Results for crystals that contain nitrogen: band gaps

For 6 crystals that contain nitrogen, the band gaps were calculated with LDA using ABINIT 10.8.3, and the table gives the results. Structures come from a prior relaxation with rev-vdW-DF2. The mean atomic mass is not a calculated result but follows from the formula.

```
crystal    structure  band gap (eV)  mean atomic mass (u)
BN          P6_3/mmc          3.382                 12.41
BN         NiAs type          1.645                 12.41
AlB2N3          Fmm2          2.678                 15.10
Ga3B2SbN6       P3m1          0.000                 36.38
B2AsN          P-6m2          0.391                 27.64
InB7N8          Amm2          0.309                 18.91
```

The band gap ranges from 0.000 eV for Ga3B2SbN6 to 3.382 eV for BN (P6_3/mmc). As the mean atomic mass increases, the band gap mostly decreases. The tendency fails for AlB2N3 and BN (NiAs type). Although AlB2N3 has the higher mean atomic mass, 15.10 u against 12.41 u, its band gap of 2.678 eV is larger than the 1.645 eV of BN (NiAs type).

Band gaps from LDA typically fall short of measured values.